## Table of effective hole mass and Debye temperature for crystals of space group Cmmm

I used VASP with PBEsol to calculate the effective hole mass and Debye temperature of 9 crystals of space group Cmmm. The table collects the results.

```
crystal    hole mass (mₑ)  elastic Debye temperature (K)
Li6IBrCl4             0.8                          314.9
HfGeO4                1.7                          569.5
HfSiSn2O8             1.8                          585.8
SiGe2PbO8             1.5                          603.1
HfSiGe2O8             1.7                          685.4
HfSi2SnO8             1.5                          686.2
Y2ScAlN4              0.3                          690.4
ZrSiO4                1.7                          773.9
TiSi3O8               1.5                         1032.9
```

I see no clear relation between the Debye temperature and the effective hole mass in this table. For the crystals that contain silicon, 6 in all, the Debye temperature averages 727.9 K, while the others average 524.9 K.